**Maximum shift of a host atom, outward shift of the neighbours and defect formation energy for a set of aluminium vacancies**

We calculate the maximum shift of a host atom, outward shift of the neighbours and defect formation energy of 7 aluminium vacancies with PBE, using GPAW, and collect the values in the table below.

| crystal | crystal structure | defect | max. shift of a host atom (Å) | mean outward shift of neighbours (Å) | defect formation energy (eV) |
|---|---|---|---|---|---|
| GaAlAs2 | P-4m2 | Al vacancy, cell of 31 atoms | 0.157 | -0.2 | 3.85 |
| AlGa2As3 | Pm | Al vacancy (site 2 of 2), cell of 23 atoms | 0.199 | -0.1 | 3.46 |
| AlCu | R-3m | Al vacancy, cell of 31 atoms | 0.056 | 0.0 | 1.12 |
| V3Al | Pm-3n | Al vacancy, cell of 31 atoms | 0.032 | 0.0 | 3.02 |
| Al4C3 | R-3m | Al vacancy (1-fold site), cell of 27 atoms | 0.302 | 0.2 | 4.22 |
| Al2In4AsP5 | Pm | Al vacancy (next to 4 P), cell of 23 atoms | 0.975 | 0.4 | 3.80 |
| ScAlN2 | P-4m2 | Al vacancy, cell of 31 atoms | 0.450 | 0.4 | 8.42 |

The Al vacancy in Al2In4AsP5 has the largest maximum shift of a host atom in the table, 0.975 Å, and the Al vacancy in V3Al has the smallest, 0.032 Å. On the whole, the maximum shift of a host atom rises with the outward shift of the neighbours, with some exceptions. An exception is the Al vacancy in V3Al: its outward shift of the neighbours of 0.0 Å is larger than that of the Al vacancy in GaAlAs2 (-0.2 Å), while its maximum shift of a host atom of 0.032 Å is smaller than that of the Al vacancy in GaAlAs2 (0.157 Å).

Only neutral defects appear, and the reference for exchanged atoms is the pure elements.